Using GPAW 26.7.0 with PBEsol, we calculated the maximum atomic spin moment and formation energy of 10 crystals that contain nickel. Here are the numbers. The mean atomic mass is not a calculated result. It follows directly from the formula.

| crystal | structure | mean atomic mass (u) | max. spin moment of an atom (μB) | formation energy (eV/atom) |
|---|---|---|---|---|
| MnCoNi | P3m1 | 57.5 | 0.74 | 0.04 |
| FeCo4Ni | P3m1 | 58.4 | 2.26 | 0.01 |
| CoNiCu2 | I-4m2 | 61.2 | 1.53 | 0.13 |
| Mn2Fe2Ni3Pd | P4mm | 63.0 | 3.31 | 0.04 |
| Cs2NiO2 | I4/mmm | 71.3 | 1.24 | -1.12 |
| MnNiAgGe | F-43m | 73.5 | 3.52 | 0.13 |
| Fe3CoNi6Pt2 | Pm | 80.7 | 2.73 | -0.08 |
| Co3NiPt | P3m1 | 86.1 | 1.84 | 0.24 |
| MnFe2Ni6Pt3 | Pmm2 | 92.0 | 3.34 | -0.16 |
| Ni2CuPt12 | I4/m | 168.1 | 0.48 | -0.04 |

Of all the crystals listed, MnNiAgGe has the largest maximum atomic spin moment at 3.52 μB, while Ni2CuPt12 has the smallest at 0.48 μB. Comparing the mean atomic mass with the maximum atomic spin moment across the table shows no clear pattern.